We calculated the maximum gap near the Fermi level, distance to the site's neighbours and change in volume per atom of 10 point defects in crystals that contain germanium with PBEsol, using VASP 6.6.1, and collect the results in the table below.

| crystal | crystal structure | defect | max. gap near the Fermi level (eV) | mean distance to neighbours (Å) | change in volume (%) |
|---|---|---|---|---|---|
| Si2GeN4 | Pm | 4.17% C | 2.800 | 1.833 | 0.7 |
| Ge2SiN4 | I-42d | Ga-doped, cell of 28 atoms | 2.444 | 1.908 | 0.8 |
| GeO2 | Pbcn | H-doped, cell of 24 atoms | 2.155 | 2.000 | 2.4 |
| Si2GeSnO8 | Pm | 6.25% F | 1.817 | 2.034 | 4.0 |
| Ga4GeO8 | C2/m | 12.5% Pb | 1.206 | 2.256 | 6.3 |
| SiGeSnN4 | Pm | Sb-doped, cell of 28 atoms | 1.061 | 2.084 | 5.8 |
| SiGe5N8 | I-4 | 12.5% S | 0.775 | 2.225 | 9.5 |
| SiGe2SnO8 | C2/m | 12.5% Cl | 0.717 | 2.476 | 19.2 |
| Ge3Sn3N8 | P-6 | O-doped, cell of 28 atoms | 0.364 | 2.015 | 1.2 |
| Si3Ge | Pm | Al-doped, cell of 24 atoms | 0.230 | 2.428 | 0.7 |

The distance to the site's neighbours and the maximum gap near the Fermi level are inversely correlated: where the distance to the site's neighbours is larger, the maximum gap near the Fermi level is usually smaller. For Ga4GeO8 with 12.5% Pb and O-doped Ge3Sn3N8 the trend is reversed: Ga4GeO8 with 12.5% Pb has the larger distance to the site's neighbours of the two (2.256 Å against 2.015 Å), while its maximum gap near the Fermi level is larger (1.206 eV against 0.364 eV). H-doped GeO2 and O-doped Ge3Sn3N8 have nearly the same distance to the site's neighbours (2.000 Å and 2.015 Å) but clearly different values of the maximum gap near the Fermi level (2.155 eV and 0.364 eV). Among the crystals considered, Si2GeN4 with 4.17% C has the largest maximum gap near the Fermi level (2.800 eV), whereas Al-doped Si3Ge has the smallest maximum gap near the Fermi level (0.230 eV).